# Screening of crystals of space group Cmcm: entropy at 298 K, Young's modulus and mean nearest-neighbour distance

For each of 12 crystals of space group Cmcm, the entropy at 298 K, Young's modulus and mean nearest-neighbour distance given in the table were obtained from PET-OMAD-S calculations carried out with UPET.

<table>
<tr><th>crystal</th><th>entropy at 298 K (J/(K·mol of atoms))</th><th>Young's modulus (GPa)</th><th>mean nearest-neighbour distance (Å)</th></tr>
<tr><td>BaPb</td><td>57</td><td>29.0</td><td>3.37</td></tr>
<tr><td>BaPd</td><td>52</td><td>36.6</td><td>3.03</td></tr>
<tr><td>K2AgP</td><td>41</td><td>33.6</td><td>2.87</td></tr>
<tr><td>CaGe</td><td>35</td><td>84.2</td><td>2.82</td></tr>
<tr><td>YGa</td><td>39</td><td>95.5</td><td>2.80</td></tr>
<tr><td>YGe</td><td>35</td><td>131.0</td><td>2.80</td></tr>
<tr><td>ZrNi</td><td>34</td><td>105.8</td><td>2.62</td></tr>
<tr><td>AlWB</td><td>19</td><td>364.7</td><td>2.16</td></tr>
<tr><td>NbB</td><td>17</td><td>401.6</td><td>2.14</td></tr>
<tr><td>SrCaZnN2</td><td>27</td><td>96.5</td><td>2.07</td></tr>
<tr><td>NiB</td><td>17</td><td>294.3</td><td>1.93</td></tr>
<tr><td>VGaO4</td><td>17</td><td>144.7</td><td>1.75</td></tr>
</table>

Crystals that contain boron, 3 in number, show a mean entropy at 298 K of 18 J/(K·mol of atoms), while the others show 37 J/(K·mol of atoms). A positive relation between entropy at 298 K and mean nearest-neighbour distance is apparent. Crystals whose entropy at 298 K is higher generally have a larger mean nearest-neighbour distance, though not in every case. One departure from the trend concerns YGa and CaGe. With 39 J/(K·mol of atoms) against 35 J/(K·mol of atoms), YGa has the higher entropy at 298 K, but its mean nearest-neighbour distance (2.80 Å) is smaller than that of CaGe (2.82 Å).